### Results for crystals that contain tellurium: formation energy, band gap and density

We computed the formation energy, band gap and density of 10 crystals that contain tellurium at the PBEsol+D3(BJ) level in VASP, and the table gathers the values.

| crystal | formation energy (eV/atom) | band gap (eV) | density (g/cm³) |
|---|---|---|---|
| BiSbTe2Se (C2/m) | −0.23 | 0.00 | 7.589 |
| Hg5TeSe4 (I-4m2) | −0.11 | 0.00 | 8.249 |
| Ca3TeC (Pm-3m) | −0.64 | 0.00 | 3.714 |
| Hg3PbTe4 (P-43m) | 0.01 | 0.00 | 7.559 |
| BiSbTe3 (C2/m) | −0.16 | 0.00 | 7.672 |
| In2TeSe (R3m) | −0.30 | 0.20 | 6.007 |
| Cd5TeSe4 (I-4m2) | −0.43 | 0.43 | 5.873 |
| Cd4TeSe2S (P-42m) | −0.45 | 0.49 | 5.722 |
| Cd4Te3S (P-43m) | −0.35 | 0.60 | 5.872 |
| Zn5TeSe4 (I-4m2) | −0.53 | 1.10 | 5.629 |

- The density and the formation energy largely go together in this set: a higher density usually comes with a higher formation energy.
- One departure concerns BiSbTe3 and Hg3PbTe4. With 7.672 g/cm³, BiSbTe3 has a higher density than Hg3PbTe4 with 7.559 g/cm³, but its formation energy is lower: −0.16 eV/atom compared with 0.01 eV/atom.
- For Zn5TeSe4 −0.53 eV/atom, Cd5TeSe4 −0.43 eV/atom, Hg5TeSe4 −0.11 eV/atom, which differ only in one element taken further down the same group, each step brings an increase in the formation energy.